Lattice parameter c and band gap for crystals of space group I-42m that contain sulfur

The table below gives the lattice parameter c and band gap of 6 crystals of space group I-42m that contain sulfur, which I calculated with PBEsol in CP2K 2026.2.

```
crystal    c (Å)  band gap (eV)
Rb3NbS4    13.00           2.40
ZrHf2TiS8  12.70           0.56
Zr3TiS8    12.69           0.51
CoAg2SnS4  11.60           0.00
Li2CoSnS4  11.33           0.31
Cu3SbS4    10.70           0.00
```

The lattice parameter c is largest for Rb3NbS4 and smallest for Cu3SbS4. As a rule, a larger lattice parameter c goes with a larger band gap in this table, with some exceptions. CoAg2SnS4 goes against this. Its lattice parameter c is larger than that of Li2CoSnS4 (11.60 Å against 11.33 Å), yet its band gap is smaller (0.00 eV against 0.31 eV).